Listed here are 16 crystals that contain molybdenum with their density and formation energy, calculated with PBE in GPAW.

| crystal | density (g/cm³) | formation energy (eV/atom) |
|---|---|---|
| TiMo2SnS8 (C2/m) | 4.1 | -0.6737 |
| NbW2MoC4 (Cmm2) | 11.7 | -0.2093 |
| CrMoC (P3m1) | 7.9 | -0.0789 |
| WMoN2 (P6_3/mmc) | 12.6 | -0.2705 |
| TiMo (CsCl type) | 7.5 | -0.0231 |
| Ga5Mo2 (P4/mbm) | 7.9 | -0.1130 |
| HfMo2SnS8 (C2/m) | 4.7 | -0.7242 |
| HfMoO5 (I4mm) | 4.3 | -2.4312 |
| TiMoSi2Ge2 (F222) | 6.4 | -0.3549 |
| TiNbMo2O10 (P4mm) | 4.0 | -2.3361 |
| VMoN2 (P-3m1) | 7.7 | -0.7205 |
| GaMo4Te8 (F-43m) | 7.4 | -0.2536 |
| ZrTi2MoSi4 (Pm) | 5.3 | -0.6449 |
| WMoSi2Ge2 (Cmmm) | 9.2 | -0.1977 |
| TaMoCN (P3m1) | 11.7 | -0.4368 |
| NbV2MoO8 (Pmmm) | 5.3 | -2.2410 |

TiMo has the highest formation energy, at -0.0231 eV/atom, and HfMoO5 the lowest, at -2.4312 eV/atom. In general, a higher formation energy goes with a higher density, with some exceptions. An exception is TiMo. Its formation energy is higher than that of WMoN2 (-0.0231 eV/atom against -0.2705 eV/atom), but its density is lower: 7.5 g/cm³ against 12.6 g/cm³.